# Crystals of space group P-3: density, band gap and volume per atom

For 9 crystals of space group P-3, the table gives the density, band gap and volume per atom as calculated in VASP 6.6.1 at the PBEsol level. The mean atomic mass is not a calculated result. It follows directly from the formula.

```
crystal     density (g/cm³)  band gap (eV)  volume per atom (Å³)  mean atomic mass (u)
Li14P2N6O3            2.204          3.770                 8.776                    12
BaAl2Si2O8            3.265          4.930                14.690                    29
K2ZrSb2S6             3.450          1.528                26.481                    55
BaGa2Si2O8            3.864          4.216                15.238                    35
K2HfSb2S6             3.976          1.786                26.296                    63
BaIn2Si2O8            4.163          3.070                16.909                    42
La2Br3Cl3             4.626          3.550                27.994                    78
CsW3Cl9               4.898          0.000                26.169                    77
Y6Fe3Cu               5.925          0.000                21.428                    76
```

The band gap and the density tend to move in opposite directions: a larger band gap usually comes with a lower density. The tendency does not hold for La2Br3Cl3 and K2ZrSb2S6. Although La2Br3Cl3 has a larger band gap (3.550 eV against 1.528 eV), its density of 4.626 g/cm³ is higher than the 3.450 g/cm³ of K2ZrSb2S6. Averaged over the 4 crystals that contain oxygen, the band gap is 3.997 eV. For the rest it is 1.373 eV.